**The density of states near the Fermi level and maximum atomic spin moment of crystals of two elements**

The values in the table come from MS1 calculations in VASP 6.6.1 and give the density of states near the Fermi level and maximum atomic spin moment of 6 crystals of two elements. The mean atomic mass in the table is not a result of the calculations but follows from the formula.

| crystal | mean atomic mass (u) | DOS within 0.2 eV of the Fermi level (states/eV per atom) | max. spin moment of an atom (μB) |
|---|---|---|---|
| MnCo (CsCl type) | 56.9 | 0.69 | 3.012 |
| FeNi (P4/mmm) | 57.3 | 0.60 | 2.794 |
| CoNi (R-3m) | 58.8 | 0.99 | 1.841 |
| CoNi (CsCl type) | 58.8 | 0.93 | 1.969 |
| CoNi (P4/mmm) | 58.8 | 0.67 | 1.893 |
| CoSb (P6/mmm) | 90.3 | 0.49 | 0.539 |

In most cases, a crystal with a larger maximum atomic spin moment has a lower mean atomic mass. The maximum atomic spin moment is largest for MnCo, at 3.012 μB, and smallest for CoSb, at 0.539 μB.